### Onset of strong absorption, extinction coefficient at 193 nm, refractive index at 193 nm and median optical transition energy across crystals of three elements

I ran r2SCAN+rVV10 (shifted to the HSE06 gap) calculations in VASP for 7 crystals of three elements. The table gives their onset of strong absorption, extinction coefficient at 193 nm, refractive index at 193 nm and median optical transition energy.

\begin{tabular}{lrrrrr}
\hline
crystal & structure & onset of absorption above 10 per μm (eV) & extinction coefficient at 193 nm & refractive index at 193 nm & median optical transition energy (eV) \\
\hline
PdGeTe3 & C2/m & 1.55 & 2.1 & 1.75 & 2.9 \\
In2Ge2O5 & P-3m1 & 2.34 & 1.9 & 2.08 & 5.3 \\
PdGeS3 & C2/m & 2.92 & 1.4 & 2.36 & 5.9 \\
GePb5O8 & P-1 & 3.54 & 1.5 & 1.97 & 6.4 \\
SiPb5O8 & P-1 & 3.58 & 1.5 & 2.04 & 6.5 \\
SnPb5O8 & P-1 & 3.79 & 1.6 & 1.96 & 6.5 \\
PdGeO3 & C2/m & 4.37 & 1.1 & 3.07 & 8.5 \\
\hline
\end{tabular}

PdGeO3 comes out with the highest refractive index at 193 nm, 3.07. At the other end is PdGeTe3, with 1.75. Refractive index at 193 nm and extinction coefficient at 193 nm mostly move in opposite directions. Where the refractive index at 193 nm is higher, the extinction coefficient at 193 nm is usually lower. Compare In2Ge2O5 with GePb5O8. In2Ge2O5 has the higher refractive index at 193 nm of the two, 2.08 against 1.97. Its extinction coefficient at 193 nm is still higher, 1.9 against 1.5. For the 3 crystals that contain palladium, I get a mean refractive index at 193 nm of 2.39. The remaining ones give 2.01. Only one element changes along SiPb5O8 2.04, GePb5O8 1.97, SnPb5O8 1.96, going down a group. The refractive index at 193 nm falls at each step.